We calculate the density of states near the Fermi level, change in volume per atom and distance to the site's neighbours of 12 point defects in crystals that contain nitrogen with PBEsol, using GPAW, and collect the results in the table below.

\begin{tabular}{lrrrrr}
\hline
crystal & crystal structure & defect & DOS within 0.4 eV of the Fermi level (states/eV per atom) & change in volume (\%) & mean distance to neighbours (Å) \\
\hline
TaN & WC type & 25\% Hf, −2.4\% biaxial strain in the (0001) plane & 0.32 & 0.507 & 2.22 \\
ZrTiN2 & C2/m & 16.7\% Hf & 0.39 & -0.174 & 2.20 \\
MoN & P6\_3mc & 4.17\% Se & 0.42 & 2.806 & 2.37 \\
Mn3AlN & Pm-3m & 25\% C & 0.77 & 0.577 & 1.89 \\
TaW2N3 & Amm2 & 16.7\% C, −1.5\% biaxial strain in the (100) plane & 0.34 & -0.531 & 2.17 \\
Zr3Ti3C2N4 & Pmm2 & 16.7\% Hf & 0.33 & -0.208 & 2.20 \\
ZrNbN2 & Pmma & 25\% O & 0.31 & 0.363 & 2.27 \\
NbMoCN & P3m1 & 25\% Sb & 0.43 & 5.118 & 2.29 \\
HfTiCN & P4/mmm & 25\% V, −1\% biaxial strain in the (001) plane & 0.35 & -0.379 & 2.18 \\
HfTiN2 & P3m1 & 16.7\% O & 0.38 & 0.312 & 2.25 \\
Zr4HfTi2N7 & Cm & 14.3\% C & 0.34 & 1.138 & 2.22 \\
TaMoCN & P3m1 & 25\% O & 0.39 & 0.765 & 2.28 \\
\hline
\end{tabular}

Sort the table by distance to the site's neighbours, and the change in volume per atom mostly increases along with it. ZrTiN2 with 16.7% Hf does not fit this tendency: its distance to the site's neighbours is larger than that of Mn3AlN with 25% C (2.20 Å against 1.89 Å), yet its change in volume per atom is smaller, -0.174 % against 0.577 %.

Split the table into the 3 crystals that contain molybdenum and the rest. The mean change in volume per atom is 2.896 % in the first group and 0.178 % in the second. NbMoCN with 25% Sb has the largest change in volume per atom in the table, 5.118 %, and TaW2N3 with 16.7% C has the smallest, -0.531 %.